**Calculated mean nearest-neighbour distance and effective electron mass of crystals of space group Fm-3m**

Listed: mean nearest-neighbour distance and effective electron mass of 13 crystals of space group Fm-3m, computed with PBEsol in VASP.

| crystal | mean nearest-neighbour distance (Å) | electron mass (mₑ) |
|---|---|---|
| Cs2NaBiBr6 | 3.070 | 0.41 |
| Rb2KCrF6 | 2.209 | 2.57 |
| Sr2HfSiO6 | 2.016 | 0.67 |
| MgZnTl2H6 | 2.054 | 0.24 |
| La2ScInO6 | 2.188 | 0.70 |
| Li2NbBiO6 | 2.140 | 0.27 |
| Mg2FeH6 | 1.705 | 0.86 |
| K2NbSbO6 | 2.150 | 0.35 |
| Cs2LiYCl6 | 2.792 | 1.22 |
| Cs7KF8 | 2.904 | 0.41 |
| K3InF6 | 2.341 | 0.58 |
| La2ScGaO6 | 2.109 | 0.60 |
| Cs2SiF6 | 2.034 | 0.50 |

No clear relation between the mean nearest-neighbour distance and the effective electron mass is seen in this table.